Table of band gap and ionisation energy for films with (10-10) faces

The following table gives the band gap and ionisation energy of 14 films with (10-10) faces. The values are results of PBE+D3(BJ) calculations carried out in CP2K. Before these calculations, all structures were relaxed with PBEsol.

```
crystal	crystal structure	film	band gap (eV)	ionisation energy (eV)
BaNaBi(10-10)	P-62m	14.8 Å	0.4	2.66
Ge3Sn(10-10)	P-3m1	10.8 Å, H-capped	0.3	4.36
GaAs(10-10)	wurtzite	13.9 Å	0.8	4.70
SiC(10-10)	P6_3mc	10.7 Å, H-capped	2.7	4.87
CdPbS2(10-10)	R-3m	5.8 Å	1.1	5.00
ZnTe(10-10)	wurtzite	11.1 Å	1.7	5.09
AlGa3In2N6(10-10)	P31m	4.9 Å	0.8	5.13
AlN(10-10)	wurtzite	8.1 Å	2.6	5.71
ZnO(10-10)	wurtzite	8.4 Å	1.1	5.85
Al2GaInO6(10-10)	P-3m1	11.0 Å	1.7	6.01
Ba3ICl5(10-10)	–	14 Å, I at the surface	3.6	6.41
Ba3Cl5F(10-10)	–	14 Å, F at the surface	4.9	6.85
Ba3BrCl5(10-10)	–	14 Å, Br at the surface	4.5	6.91
BaCl2(10-10)	–	14 Å, Cl at the surface	4.7	6.91
```

The band gap ranges from 0.3 eV for Ge3Sn(10-10) to 4.9 eV for Ba3Cl5F(10-10). Sorting the table by band gap shows the ionisation energy increasing for the most part. The tendency fails for SiC(10-10) relative to ZnO(10-10): the band gap is larger for SiC(10-10) (2.7 eV, as against 1.1 eV), whereas the ionisation energy is lower (4.87 eV, as against 5.85 eV). A mean band gap of 4.4 eV is found for the 4 crystals that contain chlorine, and of 1.3 eV for the rest.